**Ionisation energy, band gap and electron affinity for films that contain germanium**

For 10 films that contain germanium we ran PBE0@PBE calculations in GPAW. The table shows the resulting ionisation energy, band gap and electron affinity. We did not relax the structures with the same method. They had already been relaxed with LDA.

| crystal | crystal structure | film | ionisation energy (eV) | band gap (eV) | electron affinity (eV) |
|---|---|---|---|---|---|
| ZnGeAs2(110) | I-42d | 7.9 Å | 5.620 | 1.6 | 4.0 |
| Ge3Se2O4(101) | – | 7 Å, Se at the surface | 6.042 | 2.0 | 4.0 |
| Ge3N4(0001) | P6_3/m | 4.6 Å | 7.282 | 2.3 | 4.9 |
| Ge3S2O4(101) | – | 7 Å, S at the surface | 7.166 | 2.6 | 4.5 |
| GeSe2(010) | Fdd2 | 15.5 Å | 6.705 | 3.0 | 3.7 |
| Si2GeN4(010) | P2_1/m | 7.4 Å | 7.034 | 3.1 | 3.9 |
| HfGeO4(100) | Cmmm | 9.7 Å | 9.306 | 3.3 | 6.0 |
| Si3Ge(11-20) | P3m1 | 5.8 Å, H-capped | 5.894 | 3.5 | 2.4 |
| GeO2(101) | – | 7 Å, O at the surface | 9.257 | 3.5 | 5.7 |
| SiGeO4(100) | Pmn2_1 | 5.5 Å | 9.797 | 5.7 | 4.1 |

- On the whole, a larger electron affinity goes with a higher ionisation energy in this table. Expect some exceptions.
- The tendency does not hold for ZnGeAs2(110) and GeSe2(010). The electron affinity of ZnGeAs2(110) is 4.0 eV and that of GeSe2(010) is 3.7 eV, but the ionisation energy of ZnGeAs2(110) (5.620 eV) is lower than that of GeSe2(010) (6.705 eV).
- Taking only the 5 crystals that contain oxygen, the mean ionisation energy comes to 8.314 eV. The rest of the table gives 6.507 eV.
- Among these crystals, SiGeO4(100) has the highest ionisation energy (9.797 eV) and ZnGeAs2(110) the lowest (5.620 eV).